For 15 crystals of space group Cmmm that contain germanium we calculated Debye temperature and bulk modulus with MACE-MPA-0, using MACE, and collected the results in the table.

```
crystal       elastic Debye temperature (K)  bulk modulus (GPa)
Si3GeO8                                1012                 261
Si2GeSnO8                               796                 231
TiSiGe2O8                               813                 219
SiGe2SnO8                               723                 212
ZrGeO4                                  617                 196
GeSnO4                                  598                 190
TiGeO4                                  719                 189
Hf2GeSnO8                               513                 188
ZrGe3O8                                 643                 184
HfTiCo4Ge4                              365                 176
ZrHfCo4Ge4                              373                 174
GePbO4                                  448                 164
GeTeO4                                  460                 164
Mn3Cd2Re3Ge4                            308                 115
Hf3TiGe4                                278                 100
```

The bulk modulus ranges from 100 GPa for Hf3TiGe4 up to 261 GPa for Si3GeO8. In most pairs, the crystal with the higher bulk modulus also has the higher Debye temperature. The tendency does not hold for HfTiCo4Ge4 and GeTeO4. The bulk modulus of HfTiCo4Ge4 is higher, at 176 GPa against 164 GPa, but its Debye temperature is lower: 365 K against 460 K. ZrGeO4 and TiGeO4 also go against the tendency. The bulk modulus of ZrGeO4 is higher, at 196 GPa compared with 189 GPa for TiGeO4, but its Debye temperature is lower, with 617 K against 719 K.